Point defects in crystals that contain sulfur: distance to the site's neighbours and change in volume per atom

Below are distance to the site's neighbours and change in volume per atom for 7 point defects in crystals that contain sulfur. The values were computed with HSE12, using the unnamed code.

| crystal | crystal structure | defect | mean distance to neighbours (Å) | change in volume (%) |
|---|---|---|---|---|
| ZnCu2GeS4 | Pmn2_1 | Si-doped, cell of 32 atoms | 2.14 | −0.747 |
| PdS | P4_2/m | O-doped, cell of 32 atoms | 2.17 | −2.341 |
| TiS | NiAs type | 12.5% Se | 2.53 | 2.015 |
| Al4SeC2S | I-4 | Sb-doped, cell of 64 atoms | 2.58 | 0.961 |
| CuAsS | Pnma | Br-doped, cell of 24 atoms | 2.62 | 2.567 |
| Mg2Cd3Se4S | Imm2 | As-doped, cell of 30 atoms | 2.64 | 0.329 |
| Cu2AgPS4 | Pmn2_1 | Pb-doped, cell of 32 atoms | 2.75 | 5.213 |

- Crystals with a larger distance to the site's neighbours mostly have a larger change in volume per atom as well.
- Compare As-doped Mg2Cd3Se4S and TiS with 12.5% Se: distance to the site's neighbours 2.64 Å against 2.53 Å, change in volume per atom 0.329 % against 2.015 %. Here the larger distance to the site's neighbours comes with a change in volume per atom that is smaller.
- Of the crystals listed, Pb-doped Cu2AgPS4 has the largest distance to the site's neighbours and Si-doped ZnCu2GeS4 the smallest.